**Calculated outward shift of the neighbours, defect formation energy and maximum shift of a host atom for point defects in crystals that contain silicon**

Using MACE-MPA-0 in MACE 0.3.16, the outward shift of the neighbours, defect formation energy and maximum shift of a host atom were calculated for 10 point defects in crystals that contain silicon, and the results are tabulated below.

| crystal | crystal structure | defect | mean outward shift of neighbours (Å) | defect formation energy (eV) | max. shift of a host atom (Å) |
|---|---|---|---|---|---|
| BaLi2Si | Pmmn | Ba vacancy, cell of 31 atoms | 0.0 | 1.87 | 0.23 |
| SiGeSn2O8 | P2/m | O vacancy (next to 1 Ge and 2 Sn), cell of 47 atoms | 0.0 | 3.93 | 0.22 |
| SiGe5N8 | Pm | Ge vacancy (site 1 of 5), cell of 27 atoms | −0.1 | 8.76 | 0.26 |
| HfSiO4 | I-4m2 | O vacancy, +1% biaxial strain in the (001) plane, cell of 23 atoms | −0.1 | 5.74 | 0.22 |
| Si3Ge2C5 | R3m | C vacancy (site 2 of 5), cell of 39 atoms | 0.0 | 2.10 | 0.11 |
| Cr2SiGeSe6 | – | Ge-on-Cr antisite, sheet, cell of 30 atoms | 0.2 | 0.88 | 0.20 |
| Si2GeSnO8 | Cmmm | O vacancy (next to 1 O, 2 Si and 1 Sn), cell of 23 atoms | −0.2 | 3.84 | 0.85 |
| SiGe | P3m1 | Ge vacancy (site 1 of 6), cell of 35 atoms | −0.2 | 2.78 | 0.32 |
| ThCu2Si2 | I4/mmm | Cu-on-Si antisite, cell of 25 atoms | 0.0 | 0.92 | 0.07 |
| Ge2SiN4 | R3m | Si vacancy (4-fold site), cell of 27 atoms | 0.2 | 8.21 | 0.17 |

Of all the entries, the O vacancy in Si2GeSnO8 has the largest maximum shift of a host atom, at 0.85 Å. The smallest maximum shift of a host atom, 0.07 Å, is found for the Cu-on-Si antisite in ThCu2Si2. As a tendency, a larger maximum shift of a host atom goes with a smaller outward shift of the neighbours.

The Ge-on-Cr antisite in Cr2SiGeSe6 and the Cu-on-Si antisite in ThCu2Si2 run against this: the Ge-on-Cr antisite in Cr2SiGeSe6 has the larger maximum shift of a host atom (0.20 Å against 0.07 Å), yet its outward shift of the neighbours is larger, 0.2 Å against 0.0 Å. The 3 crystals that contain oxygen have a mean maximum shift of a host atom of 0.43 Å, against 0.19 Å for the others.

Defect energies are for neutral defects, with atoms exchanged with the pure elements.